**Poisson's ratio, volume per atom and bulk modulus of crystals that contain niobium**

The table below lists the Poisson's ratio, volume per atom and bulk modulus of 11 crystals that contain niobium, as calculated with PBEsol in GPAW 26.7.0.

```
crystal   structure  Poisson's ratio  volume per atom (Å³)  bulk modulus (GPa)
HfNbC2       P4/nmm           0.2051                  11.6                 286
TaNbCS         Imm2           0.2239                  13.2                 251
TaNbGa6      P4/mmm           0.2282                  15.5                 143
HfNbN2         Pmm2           0.2398                  11.1                 294
NbCo3    Cu3Au type           0.2636                  11.6                 264
NbP          I4_1md           0.2692                  15.5                 203
NbAs         I4_1md           0.2792                  17.1                 178
NbMo3         Fm-3m           0.3065                  15.8                 255
NbW       CsCl type           0.3430                  16.5                 249
Ta3Nb         Fm-3m           0.3557                  17.6                 202
TiNb      CsCl type           0.4699                  16.7                 146
```

A tendency can be seen for the bulk modulus to be lower in those crystals whose volume per atom is larger. The tendency does not hold for Ta3Nb and TaNbGa6. With a volume per atom of 17.6 Å³, Ta3Nb exceeds TaNbGa6 (15.5 Å³) in this respect, but its bulk modulus of 202 GPa is higher than that of TaNbGa6, which is 143 GPa.